Using the unnamed code at the PBE+D3(BJ) level, the band gap and lattice parameter a were computed for 7 crystals of space group P4/nmm that contain oxygen, and the table below reports them.

| crystal | band gap (eV) | a (Å) |
|---|---|---|
| GeSO | 0.00 | 3.3455 |
| ZnSnO2 | 1.31 | 3.8792 |
| PbSO | 0.00 | 3.7290 |
| MgO | 1.83 | 3.9770 |
| ZnCdSn2O4 | 1.01 | 3.9486 |
| LaBiS2O | 0.88 | 4.0210 |
| SnSO | 0.00 | 3.5522 |

- For most pairs of crystals in the table, the one whose lattice parameter a is larger also has the larger band gap.
- Not every pair fits the tendency. The lattice parameter a of LaBiS2O (4.0210 Å) is larger than that of ZnSnO2 (3.8792 Å), but the band gap of LaBiS2O, 0.88 eV, is smaller than the 1.31 eV found for ZnSnO2.
- The 4 crystals that contain sulfur have a mean band gap of 0.22 eV, while the remaining crystals average 1.38 eV.